**Table of density and volume per atom for crystals that contain antimony**

For 9 crystals that contain antimony I calculated the density and volume per atom with PBE, running the calculations in VASP 6.6.1. The results are in the table that follows. The mean atomic mass is not a result of the calculations. It follows from the formula.

```
crystal              mean atomic mass (u)  density (g/cm³)  volume per atom (Å³)
Ga2SbAs (R3m)                          84            5.182                 26.93
Si2Sb2Te (P-3m1)                       85            5.627                 25.22
TiSb2Se2 (P4/mmm)                      90            3.231                 46.18
SbBr2 (Pn-3m)                          94            3.481                 44.77
GaSb (WC type)                         96            6.220                 25.56
AlIn2Sb2As (P4/mmm)                    96            5.286                 30.11
SbBr (P6/mmm)                         101            5.566                 30.08
CuSb3 (P6_3/mmc)                      107            6.823                 26.09
InSb (I4/mmm)                         118            6.579                 29.86
```

The highest density in the table belongs to CuSb3, at 6.823 g/cm³, and the lowest to TiSb2Se2, at 3.231 g/cm³. A larger volume per atom usually goes with a lower density here. SbBr and Ga2SbAs go against this: with 30.08 Å³ against 26.93 Å³, SbBr has the larger volume per atom, while its density (5.566 g/cm³) is higher than that of Ga2SbAs (5.182 g/cm³). SbBr is the denser of the two although it has the larger volume per atom. The reason is that its atoms are heavier on average, 101 u against 84 u for Ga2SbAs.